Computed values of density of states near the Fermi level and formation energy for crystals that contain carbon

For this report I calculated the density of states near the Fermi level and formation energy of 7 crystals that contain carbon with PBE, using CP2K, and the results are collected in the table. Unlike the other columns, the mean atomic mass comes from the formula and not from the calculations.

| crystal | structure | mean atomic mass (u) | DOS within 0.2 eV of the Fermi level (states/eV per atom) | formation energy (eV/atom) |
|---|---|---|---|---|
| HfTa3As2C2 | P3m1 | 111.9 | 0.79 | -0.3319 |
| SrTaNb2C6 | Cm | 52.6 | 0.38 | 0.1067 |
| Li2BC2 | I4/mmm | 9.7 | 0.29 | 0.6974 |
| TaSi4C5 | Imm2 | 35.3 | 0.19 | -0.0669 |
| ZrTa2C3 | P-3m1 | 81.5 | 0.30 | -0.8251 |
| TaNb2VC2 | Cm | 73.6 | 0.38 | -0.5269 |
| Si3Ge2C | P3m1 | 40.3 | 0.11 | 0.3705 |

Of all the crystals in the table, Li2BC2 has the highest formation energy (0.6974 eV/atom) and ZrTa2C3 the lowest (-0.8251 eV/atom). In general I found that a higher formation energy goes together with a lower mean atomic mass, but not in every case. An example that breaks the pattern is HfTa3As2C2 compared with ZrTa2C3. Its formation energy (-0.3319 eV/atom) is higher than that of ZrTa2C3 (-0.8251 eV/atom), and still its mean atomic mass (111.9 u) is higher than the 81.5 u of ZrTa2C3.